**Numerical experiment: density and mean nearest-neighbour distance of crystals of three elements**

In this experiment 11 crystals of three elements were calculated with optB88-vdW in VASP, and their density and mean nearest-neighbour distance are set out below. Unlike the other quantities, the mean atomic mass requires no calculation beyond the formula.

| crystal | structure | density (g/cm³) | mean atomic mass (u) | mean nearest-neighbour distance (Å) |
|---|---|---|---|---|
| Ga2TeS | P4/mmm | 5.490 | 74.78 | 2.8236 |
| Ta4PI | P4mm | 12.019 | 146.95 | 2.7560 |
| InCuTe2 | I-42d | 5.780 | 108.39 | 2.6670 |
| Cu2PtRh | R3m | 12.941 | 106.27 | 2.5906 |
| Pt8Si7Ge | Cm | 12.019 | 114.37 | 2.4440 |
| GaNi5P | P4/mmm | 8.031 | 56.31 | 2.3285 |
| BaZrO3 | cubic perovskite | 6.095 | 55.31 | 2.2867 |
| ZrRuN2 | R-3m | 8.523 | 55.08 | 2.2036 |
| K2PtC2 | P-3m1 | 4.182 | 59.46 | 2.1011 |
| SiGeO4 | Cmmm | 5.190 | 27.45 | 1.8195 |
| AlB2N3 | Cmc2_1 | 3.427 | 15.10 | 1.6137 |

On the whole, the mean atomic mass is higher where the mean nearest-neighbour distance is larger. An exception is Ga2TeS: its mean nearest-neighbour distance is larger than that of Pt8Si7Ge (2.8236 Å against 2.4440 Å), yet its mean atomic mass is lower (74.78 u against 114.37 u). The same holds for BaZrO3 relative to K2PtC2. Its mean nearest-neighbour distance is larger (2.2867 Å against 2.1011 Å), while its mean atomic mass is lower (55.31 u against 59.46 u). No crystal in the table exceeds Ga2TeS in mean nearest-neighbour distance (2.8236 Å), and none falls below AlB2N3 (1.6137 Å).